For 19 crystals that contain gallium, the Young's modulus, mean nearest-neighbour distance and bulk modulus were calculated with GFN1-xTB using tblite. The results are collected in the following table.

```
crystal        structure  Young's modulus (GPa)  mean nearest-neighbour distance (Å)  bulk modulus (GPa)
Ga5SbAs4           I-4m2                   69.8                                2.519               55.94
Ga7As5P2             R3m                   82.1                                2.470               59.60
Ga3AlAs4            P3m1                   73.3                                2.467               54.51
Al2Ga2SbAs3          R3m                   67.6                                2.461               59.85
Ga2AsP              P3m1                   85.3                                2.455               63.18
Ga5InSbAs2P3          Pm                   80.0                                2.454               65.27
Al2Ga2SbAs3           C2                   65.8                                2.452               60.93
AlGa2In3As3P3       P31m                   67.8                                2.452               64.39
Al3Ga4InAs8          R3m                   64.2                                2.443               57.94
Al3Ga4As7             P1                   74.8                                2.440               60.90
Al2Ga3InAs6         C222                   61.4                                2.437               50.71
AlGaInP3              Pm                   86.0                                2.420               71.34
Al3Ga2As3P2          R3m                   83.8                                2.412               65.29
AlGaInP3              Cc                   89.1                                2.410               71.87
Al5GaAs5P             Pm                   78.4                                2.405               66.03
Al5GaSbP5             Cm                   90.0                                2.397               70.47
GaInAsP3            P3m1                   42.3                                2.394               61.60
Al6GaBP8              P1                   99.4                                2.301               74.29
Ga3BAs4            P-43m                   83.2                                2.288               69.16
```

As a rule, though not without exceptions, a higher bulk modulus is accompanied by a smaller mean nearest-neighbour distance. Against this tendency, Ga2AsP has a higher bulk modulus than Al2Ga3InAs6 (63.18 GPa and 50.71 GPa) but a larger mean nearest-neighbour distance (2.455 Å and 2.437 Å). The comparison between AlGaInP3 (Pm) and GaInAsP3 yields an additional exception, since AlGaInP3 (Pm) combines the higher bulk modulus (71.34 GPa versus 61.60 GPa) with a mean nearest-neighbour distance that is larger than that of GaInAsP3 (2.420 Å versus 2.394 Å). The crystals Ga5SbAs4 and Ga3BAs4 mark the two ends of the range in mean nearest-neighbour distance, with 2.519 Å and 2.288 Å, respectively.